The table below lists the work function, surface energy, mean nearest-neighbour distance and density of states near the Fermi level of 9 films with (0001) faces, all calculated with PBEsol in SIESTA.

| crystal | crystal structure | film | work function (eV) | surface energy (J/m²) | mean nearest-neighbour distance (Å) | DOS within 0.2 eV of the Fermi level (states/eV per atom) |
|---|---|---|---|---|---|---|
| Au(0001) | P6_3/mmc | 16.7 Å | 5.272 | 1.3 | 2.8921 | 0.3 |
| Ru(0001) | hcp | 4.3 Å | 4.912 | 3.1 | 2.5208 | 1.3 |
| Re(0001) | P6_3/mmc | 11.2 Å | 4.798 | 3.3 | 2.6667 | 0.6 |
| AlCoW(0001) | P3_112 | 4.3 Å | 4.477 | 2.2 | 2.4542 | 0.7 |
| LiAg2(0001) | P-3m1 | 6.9 Å | 4.196 | 1.0 | 2.6907 | 0.3 |
| Cd(0001) | hcp | 15.9 Å | 3.937 | 0.5 | 3.0183 | 0.2 |
| Ti3Ag(0001) | P6_3/mmc | 4.8 Å | 3.833 | 2.0 | 2.7453 | 1.8 |
| Zr(0001) | hcp | 10.3 Å | 3.635 | 1.9 | 3.0302 | 1.5 |
| Li2AgP(0001) | P6_3/mmc | 11.5 Å | 1.893 | 0.6 | 2.5103 | 0.1 |

A higher density of states near the Fermi level generally goes with a higher surface energy here, although individual crystals may not follow it. The rule does not hold for every pair. Ti3Ag(0001) has a higher density of states near the Fermi level than Re(0001) (1.8 states/eV per atom against 0.6 states/eV per atom), yet a lower surface energy (2.0 J/m² against 3.3 J/m²).